## Crystals that contain nickel and their computed Young's modulus and bulk modulus

For 9 crystals that contain nickel I ran MACE-MPA-0 calculations in MACE. The table shows the resulting Young's modulus and bulk modulus. The mean atomic mass isn't a calculated result. It follows directly from the formula. Keep in mind that these calculations say nothing about whether every crystal here can be made. Some are only hypothetical.

```
crystal        structure  Young's modulus (GPa)  bulk modulus (GPa)  mean atomic mass (u)
Cs2CoNiCl6         P-3m1                  18.33               15.62                 59.61
NiCu3O4             Fmmm                  87.06              129.99                 39.17
TiFe3NiPt           Amm2                 162.72              173.21                 78.20
SrTiNi2Sb2           R3m                  93.55               68.42                 82.73
FeCo2Ni2Ru            Pc                 237.20              187.91                 65.36
Fe2NiIr             P3m1                 164.92              188.57                 90.65
MnFe2Ni9            Cmmm                 259.93              203.54                 57.91
Ni2PdRuSi2Ge2         Pm                 173.58              150.30                 65.79
Hf4Ni7Ge6          Im-3m                 205.17              155.60                 91.80
```

The Young's modulus and the bulk modulus follow each other fairly well: a higher Young's modulus mostly means a higher bulk modulus, with some exceptions. It doesn't hold for every pair. For Ni2PdRuSi2Ge2 I get a Young's modulus of 173.58 GPa and a bulk modulus of 150.30 GPa, for TiFe3NiPt a Young's modulus of 162.72 GPa and a bulk modulus of 173.21 GPa, so Ni2PdRuSi2Ge2 has the higher Young's modulus but its bulk modulus is lower. I get the highest bulk modulus for MnFe2Ni9, 203.54 GPa, and the lowest bulk modulus for Cs2CoNiCl6, 15.62 GPa. Taking only the 4 crystals that contain iron, the average bulk modulus is 188.31 GPa. The remaining crystals average 103.99 GPa.